For 7 crystals of space group Pmm2 we compute the band gaps with LDA in VASP 6.6.1. The table gives the values. The crystal structures stem from an earlier relaxation with r2SCAN. Unlike the other columns, the mean atomic mass results from the formula alone.

| crystal | mean atomic mass (u) | band gap (eV) |
|---|---|---|
| MgTi2PbO6 | 42 | 2.6 |
| CaTi2PbO6 | 44 | 2.3 |
| SrTi2PbO6 | 49 | 2.0 |
| BaTi2PbO6 | 54 | 2.0 |
| Si3Ge4Sn | 62 | 0.2 |
| TaMoN2 | 76 | 0.0 |
| GaIn3Sb2As2 | 101 | 0.0 |

The mean band gap is 2.2 eV among the 4 crystals that contain lead and 0.1 eV among the others. Crystals with a larger band gap mostly have a lower mean atomic mass.